Crystals that contain potassium: effective electron mass and band gap

Below are effective electron mass and band gap of 9 crystals that contain potassium. All values were calculated with r2SCAN+rVV10 in VASP 6.6.1. All structures had been relaxed with PBE before these calculations.

```
crystal	electron mass (mₑ)	band gap (eV)
Cs2K2Ag2BiSb (Pm)	0.22	1.21
K3LuI6 (Fm-3m)	0.40	3.70
K2SnBr6 (Fm-3m)	0.37	1.56
KHf2BiO6 (Pmm2)	1.21	3.60
Cs3KAg2BiSb (Pm)	0.24	1.18
K2TeBr6 (Fm-3m)	0.42	2.15
KSn2BiO6 (Pmm2)	0.31	1.60
CsK3Ag2BiSb (Pm)	0.24	1.13
K2SeBr6 (Fm-3m)	0.39	1.90
```

The largest band gap belongs to K3LuI6 (3.70 eV), the smallest band gap to CsK3Ag2BiSb (1.13 eV). Band gap tends to be larger where effective electron mass is larger. Compare CsK3Ag2BiSb and Cs2K2Ag2BiSb. CsK3Ag2BiSb has a larger effective electron mass (0.24 mₑ vs 0.22 mₑ), but its band gap is smaller: 1.13 eV vs 1.21 eV. Band gap averages 1.17 eV over the 3 crystals that contain antimony and 2.42 eV over the remaining ones.